The table lists the volume per atom and band gap of 9 crystals of space group R3. All values were calculated with LAK in VASP.

```
crystal      volume per atom (Å³)  band gap (eV)
Sc2AlBiO6                   11.86           3.32
Sc2AlGaO6                   10.59           5.01
ScAl2InO6                   10.18           4.29
Ru4SiPb3                    18.64           0.00
Al2GaInSe6                  22.70           0.83
RbKSn8P6O24                 17.65           3.98
Mg2HfTiO6                   10.94           4.29
Co8Si3Ge5                   11.77           0.00
Y2GaInO6                    13.15           3.54
```

As a rule, the volume per atom is smaller where the band gap is larger. The rule is not strict. An exception: RbKSn8P6O24 has a larger band gap than Co8Si3Ge5 (3.98 eV against 0.00 eV). Its volume per atom is larger all the same (17.65 Å³ against 11.77 Å³). Crystals that contain oxygen: 6 entries, mean band gap 4.07 eV. All others: mean band gap 0.28 eV.